# Results for crystals of space group Pmmn that contain sulfur: formation energy, lattice parameter c, band gap and volume per atom

We calculated the formation energy, lattice parameter c, band gap and volume per atom of 8 crystals of space group Pmmn that contain sulfur with LDA as implemented in SIESTA, and the values are collected in the table.

| crystal | formation energy (eV/atom) | c (Å) | band gap (eV) | volume per atom (Å³) |
|---|---|---|---|---|
| VMoS4 | -1.141 | 5.4197 | 0.000 | 16.31 |
| WMoS4 | -1.122 | 5.4231 | 0.684 | 16.96 |
| TaMoS4 | -1.257 | 5.5602 | 0.000 | 17.46 |
| MoSnS4 | -0.543 | 6.2579 | 0.000 | 19.43 |
| ZnPbS2 | -0.625 | 7.8253 | 0.235 | 20.44 |
| MgPbS2 | -1.115 | 7.9196 | 1.085 | 21.54 |
| CdPbS2 | -0.672 | 7.9155 | 0.511 | 22.30 |
| Hg2TeS | -0.227 | 8.1256 | 0.000 | 23.13 |

In most cases, a larger volume per atom was accompanied by a larger lattice parameter c. For CdPbS2 and MgPbS2, the relation was reversed: CdPbS2 had the larger volume per atom (22.30 Å³, compared with 21.54 Å³), yet its lattice parameter c (7.9155 Å) was smaller than that of MgPbS2 (7.9196 Å). A mean lattice parameter c of 5.6652 Å was found for the 4 crystals that contain molybdenum, against 7.9465 Å for the others. Among these crystals, the lattice parameter c reached its maximum of 8.1256 Å for Hg2TeS and its minimum of 5.4197 Å for VMoS4.